None of the numbers below were measured. The minimum direct gap and effective hole mass of these 7 crystals of space group Cm that contain selenium were calculated with rVV10 in VASP. One property here is not a result of the calculations at all: the mean atomic mass follows from the formula alone.

| crystal | minimum direct gap (eV) | mean atomic mass (u) | hole mass (mₑ) |
|---|---|---|---|
| PtSn2Se3S3 | 0.928 | 85.07 | 0.36 |
| Mo2Te2SeS | 0.772 | 93.02 | 1.44 |
| ZnSiSe3 | 0.341 | 66.08 | 0.52 |
| Hf2SeS3 | 0.879 | 88.69 | 0.42 |
| Sc4Te5Se | 0.406 | 89.68 | 0.45 |
| WTeSe | 0.880 | 130.14 | 1.19 |
| W3MoTeSe7 | 1.154 | 110.66 | 0.98 |

Look down the table and a trend appears: crystals whose mean atomic mass is higher usually have an effective hole mass that is larger. Hf2SeS3 and ZnSiSe3 go against this trend. Hf2SeS3 has the higher mean atomic mass (88.69 u against 66.08 u), yet its effective hole mass is smaller, at 0.42 mₑ against 0.52 mₑ. Of all the crystals here, Mo2Te2SeS has the largest effective hole mass (1.44 mₑ) and PtSn2Se3S3 the smallest (0.36 mₑ).